# A comparison of bulk moduli in crystals with the cubic Laves structure

For this report, 6 crystals with the cubic Laves structure were studied. Their bulk moduli, as calculated with LDA in GPAW 26.7.0, are shown in the table. The column with the mean atomic mass follows from the formula alone and is not a calculated result.

| crystal | mean atomic mass (u) | bulk modulus (GPa) |
|---|---|---|
| CaLi2 | 17.99 | 18 |
| Li2Mg | 12.73 | 24 |
| Li2Y | 34.26 | 28 |
| LaNi2 | 85.43 | 130 |
| YNi2 | 68.76 | 147 |
| HfNi2 | 98.63 | 215 |

The bulk modulus ranges from 18 GPa for CaLi2 up to 215 GPa for HfNi2. When the crystals are compared, those with a higher bulk modulus usually also show a higher mean atomic mass, though there may be exceptions. An exception is Li2Mg: its bulk modulus is higher than that of CaLi2 (24 GPa against 18 GPa), yet its mean atomic mass is lower (12.73 u against 17.99 u).